# Comparison of net spin moments per atom across crystals that contain titanium

For 8 crystals that contain titanium, the net spin moments per atom were calculated with vdW-DF in SIESTA 5.4.2. The results follow. The geometries come from an earlier relaxation with PBEsol. Mean atomic masses are taken from the formulas, not from the calculations.

```
crystal,structure,mean atomic mass (u),net moment per atom (μB)
TiVO4,Cmmm,27.1,0.17
TiSi2SnC2,P3m1,41.1,0.04
La3TiAl2O9,P4/mmm,44.2,0.05
Hf2Ti2VN5,Imm2,57.4,0.11
TiNb3Co8,P3m1,66.5,0.25
Ti2ZnAg,P4/mmm,67.2,0.25
TiCrCo2Sb2,R3m,76.9,0.33
TiCo8W3,P3m1,89.2,0.01
```

Knowing the net spin moment per atom of a crystal in this table says little about its mean atomic mass. The largest net spin moment per atom in the table belongs to TiCrCo2Sb2 (0.33 μB), the smallest to TiCo8W3 (0.01 μB).